# Maximum atomic spin moment and density of crystals of space group Amm2

The table below lists maximum atomic spin moment and density for 6 crystals of space group Amm2, calculated with PBEsol in VASP 6.6.1. Mean atomic mass comes from the formula alone, not from the calculations.

\begin{tabular}{lrrr}
\hline
crystal & max. spin moment of an atom (μB) & mean atomic mass (u) & density (g/cm³) \\
\hline
Fe3Pd2Re3 & 1.89 & 117.38 & 14.87 \\
Co2Ni2PdPt3 & 1.88 & 115.86 & 15.00 \\
V3Mn3Sn2 & 1.45 & 69.38 & 8.14 \\
Zr3V2MoSi3 & 0.98 & 61.75 & 6.32 \\
CoCu & 1.61 & 61.24 & 9.36 \\
Mn4Cu4As3P & 2.70 & 60.81 & 7.87 \\
\hline
\end{tabular}

Sorting by density roughly sorts by mean atomic mass as well, with a higher density usually meaning a higher mean atomic mass. Compare Co2Ni2PdPt3 with Fe3Pd2Re3: density 15.00 g/cm³ against 14.87 g/cm³, so Co2Ni2PdPt3 has the higher density. Its mean atomic mass, 115.86 u, is still lower than the 117.38 u of Fe3Pd2Re3. Of all entries, Co2Ni2PdPt3 has the highest density, at 15.00 g/cm³. Zr3V2MoSi3 has the lowest, at 6.32 g/cm³.